All values below are calculated results, not measurements: mean nearest-neighbour distance and formation energy of 10 crystals that contain niobium, obtained with PBE+D3(BJ) using VASP.

```
crystal      structure  mean nearest-neighbour distance (Å)  formation energy (eV/atom)
Nb2Bi4Te5Se       P3m1                                 2.96                     -0.0929
NbSbAs2Cl2       P-6m2                                 2.75                     -0.2280
TaNbTe2Se2       P-6m2                                 2.70                     -0.5661
NbWTe2S2          P3m1                                 2.55                     -0.6094
TaNbTe2S2        P-6m2                                 2.63                     -0.7197
Nb2W2Se7S         P3m1                                 2.54                     -0.7299
TiNbSnSe6           Cm                                 2.59                     -0.7329
Nb3WSe4S4           Cm                                 2.49                     -0.9310
HfNbMo2S8        P-6m2                                 2.45                     -1.1114
Hf3NbS8           P2/m                                 2.51                     -1.5265
```

Formation energy ranges from -1.5265 eV/atom for Hf3NbS8 to -0.0929 eV/atom for Nb2Bi4Te5Se. Crystals with a higher formation energy tend to have a larger mean nearest-neighbour distance as well, though not without exceptions. The tendency breaks for NbWTe2S2 and TaNbTe2S2. Although the formation energy of NbWTe2S2 (-0.6094 eV/atom) is higher than that of TaNbTe2S2 (-0.7197 eV/atom), the mean nearest-neighbour distance of NbWTe2S2 (2.55 Å) is smaller than that of TaNbTe2S2 (2.63 Å).